Crystals that contain hafnium, calculated volume per atom, formation energy and density

Below are volume per atom, formation energy and density for 15 crystals that contain hafnium. These are calculated values, obtained with PBEsol in VASP. Mean atomic mass comes from the chemical formula, not from the calculations. Not all of these crystals are known to be makeable. The calculations do not settle this, and some exist only on paper.

```json
[
  {"crystal": "Li2HfF6", "structure": "P-31m", "volume per atom (Å³)": 10.87, "formation energy (eV/atom)": -3.495, "density (g/cm³)": 5.2, "mean atomic mass (u)": 34.04},
  {"crystal": "HfV3O8", "structure": "Cm", "volume per atom (Å³)": 11.91, "formation energy (eV/atom)": -2.691, "density (g/cm³)": 5.3, "mean atomic mass (u)": 38.28},
  {"crystal": "Zr2HfMoF12", "structure": "R-3m", "volume per atom (Å³)": 17.63, "formation energy (eV/atom)": -3.044, "density (g/cm³)": 4.0, "mean atomic mass (u)": 42.80},
  {"crystal": "HfZnGeSnO6", "structure": "R3", "volume per atom (Å³)": 12.05, "formation energy (eV/atom)": -2.015, "density (g/cm³)": 7.3, "mean atomic mass (u)": 53.12},
  {"crystal": "HfTi2MoN4", "structure": "I-4m2", "volume per atom (Å³)": 9.99, "formation energy (eV/atom)": -1.546, "density (g/cm³)": 8.9, "mean atomic mass (u)": 53.28},
  {"crystal": "Zr2HfSiS8", "structure": "Pmm2", "volume per atom (Å³)": 18.75, "formation energy (eV/atom)": -0.970, "density (g/cm³)": 4.8, "mean atomic mass (u)": 53.79},
  {"crystal": "Hf3NbO8", "structure": "Amm2", "volume per atom (Å³)": 10.68, "formation energy (eV/atom)": -3.330, "density (g/cm³)": 9.8, "mean atomic mass (u)": 63.03},
  {"crystal": "HfTiSO", "structure": "P3m1", "volume per atom (Å³)": 12.98, "formation energy (eV/atom)": -1.949, "density (g/cm³)": 8.8, "mean atomic mass (u)": 68.60},
  {"crystal": "Lu2Hf2O7", "structure": "Fd-3m", "volume per atom (Å³)": 12.25, "formation energy (eV/atom)": -3.674, "density (g/cm³)": 10.1, "mean atomic mass (u)": 74.45},
  {"crystal": "HfTiTaN3", "structure": "Imm2", "volume per atom (Å³)": 10.43, "formation energy (eV/atom)": -1.686, "density (g/cm³)": 11.9, "mean atomic mass (u)": 74.89},
  {"crystal": "ZrHfCo4SiGe3", "structure": "Amm2", "volume per atom (Å³)": 13.82, "formation energy (eV/atom)": -0.615, "density (g/cm³)": 9.0, "mean atomic mass (u)": 75.14},
  {"crystal": "Hf3WC4", "structure": "Pm-3m", "volume per atom (Å³)": 11.58, "formation energy (eV/atom)": -0.744, "density (g/cm³)": 13.8, "mean atomic mass (u)": 95.92},
  {"crystal": "HfCuSn", "structure": "P6_3mc", "volume per atom (Å³)": 17.90, "formation energy (eV/atom)": -0.335, "density (g/cm³)": 11.2, "mean atomic mass (u)": 120.25},
  {"crystal": "Hf4TaNb3Re4", "structure": "P2/m", "volume per atom (Å³)": 18.01, "formation energy (eV/atom)": -0.300, "density (g/cm³)": 14.7, "mean atomic mass (u)": 159.87},
  {"crystal": "Hf4Tl2Sn", "structure": "Cmmm", "volume per atom (Å³)": 21.54, "formation energy (eV/atom)": 0.001, "density (g/cm³)": 13.7, "mean atomic mass (u)": 177.35}
]
```

Where the mean atomic mass is higher, the density is mostly higher too. Compare Zr2HfMoF12 with Li2HfF6. The mean atomic mass is 42.80 u for Zr2HfMoF12 and 34.04 u for Li2HfF6. The density is 4.0 g/cm³ for Zr2HfMoF12 and 5.2 g/cm³ for Li2HfF6, so Zr2HfMoF12 has the lower density despite its higher mean atomic mass. Density equals mean atomic mass over volume per atom. For Zr2HfMoF12 the mass is larger, but the volume per atom is also larger: 17.63 Å³ compared with 10.87 Å³ for Li2HfF6. The volume wins, so Zr2HfMoF12 is less dense. Of all crystals listed, Hf4TaNb3Re4 has the highest density (14.7 g/cm³) and Zr2HfMoF12 the lowest (4.0 g/cm³). The 3 crystals that contain zirconium have a mean density of 5.9 g/cm³. The others have a mean of 10.1 g/cm³.